The density, minimum optical phonon frequency and maximum zone-centre phonon frequency without LO shift in the following table were computed in VASP 6.6.1 with r2SCAN, for 9 crystals of three elements.

| crystal | structure | density (g/cm³) | min. optical phonon at Γ (cm⁻¹) | max. phonon at Γ, no LO shift (cm⁻¹) |
|---|---|---|---|---|
| CoNiTe2 | P-3m1 | 8.720 | 86 | 204.3 |
| AlAuTe2 | I-42d | 6.639 | 20 | 311.5 |
| NiPd3Si8 | Pm-3m | 5.461 | 74 | 375.3 |
| Sr2CuO3 | Immm | 5.455 | 120 | 528.0 |
| Zr2SN2 | P-3m1 | 5.515 | 163 | 589.7 |
| AlBAs2 | R3m | 4.257 | 96 | 638.0 |
| InBO3 | R-3c | 5.474 | 156 | 1226.4 |
| In2H2C | I-4m2 | 4.404 | -217 | 1330.1 |
| SnCN2 | R-3m | 4.064 | -78 | 1913.8 |

The lowest density belongs to SnCN2, at 4.064 g/cm³. The highest belongs to CoNiTe2, at 8.720 g/cm³. The density and the maximum zone-centre phonon frequency without LO shift mostly move in opposite directions here: when the density is higher, the maximum zone-centre phonon frequency without LO shift tends to be lower. This does not hold for Zr2SN2 and NiPd3Si8. Although Zr2SN2 has a higher density, 5.515 g/cm³ against 5.461 g/cm³, its maximum zone-centre phonon frequency without LO shift of 589.7 cm⁻¹ is higher than the 375.3 cm⁻¹ of NiPd3Si8.

Where a phonon frequency in the table is negative, read it as imaginary. The structure is then not stable in this form.